**Computed formation energy, density and mean nearest-neighbour distance for crystals of space group P6/mmm**

Calculated values, PBE in VASP: formation energy, density and mean nearest-neighbour distance for 9 crystals of space group P6/mmm, one row per crystal. I took the mean atomic mass from the formula, not from the calculations.

\begin{tabular}{lrrrr}
\hline
crystal & formation energy (eV/atom) & density (g/cm³) & mean atomic mass (u) & mean nearest-neighbour distance (Å) \\
\hline
SrPt5 & -0.5361 & 15.40 & 177.2 & 2.7856 \\
SrCaPt10 & -0.5301 & 15.30 & 173.2 & 2.7785 \\
LaIr3SiGe & -0.8075 & 12.86 & 136.0 & 2.6028 \\
NaAlPt3 & -0.5756 & 12.03 & 127.0 & 2.6262 \\
NaTl2 & -0.0659 & 7.89 & 143.9 & 3.2764 \\
YV6Sn6 & -0.2275 & 7.55 & 85.1 & 2.8106 \\
MoB2 & -0.2922 & 7.38 & 39.2 & 1.9706 \\
ZrB2 & -1.0172 & 6.07 & 37.6 & 2.0699 \\
KAs4ClO6 & -1.3496 & 3.44 & 39.2 & 2.0950 \\
\hline
\end{tabular}

- The mean nearest-neighbour distance runs from 1.9706 Å for MoB2 up to 3.2764 Å for NaTl2.
- Crystals with a larger mean nearest-neighbour distance mostly have a higher mean atomic mass as well, though not in every case.
- NaTl2 and SrPt5 do not fit the trend: mean nearest-neighbour distance 3.2764 Å against 2.7856 Å, yet mean atomic mass 143.9 u against 177.2 u, so the mean atomic mass of NaTl2 is lower.
- YV6Sn6 and SrCaPt10 also go against the trend. YV6Sn6 has the larger mean nearest-neighbour distance of the two (2.8106 Å against 2.7785 Å), but its mean atomic mass is lower than that of SrCaPt10 (85.1 u against 173.2 u).
- For SrPt5 and YV6Sn6 the mean nearest-neighbour distance is almost the same (2.7856 Å, 2.8106 Å). The mean atomic mass is not: 177.2 u for SrPt5, 85.1 u for YV6Sn6.